Using WC+SOC in Elk 10.4.9, we computed the minimum direct gaps of 11 crystals of two elements. The table summarizes what came out. Keep in mind that the geometries come from an earlier relaxation with PBE. The mean atomic mass follows from the formula, so it does not depend on the method used.

```
crystal,structure,minimum direct gap (eV),mean atomic mass (u)
CsI,CsCl type,3.32,130
CdTe,wurtzite,0.21,120
CsBr,CsCl type,3.94,106
CsCl,CsCl type,4.78,84
AlSb,zinc blende,1.00,74
BeTe,wurtzite,2.37,68
CsH,CsCl type,2.60,67
SnC,zinc blende,0.53,65
ZrC,zinc blende,0.44,52
TiC,zinc blende,0.37,30
SiC,zinc blende,4.46,20
```

The largest minimum direct gap in the table belongs to CsCl, and the smallest minimum direct gap belongs to CdTe. No clear trend links minimum direct gap to mean atomic mass in this set of crystals. The 4 crystals that contain caesium have a mean minimum direct gap of 3.66 eV. The others average 1.34 eV.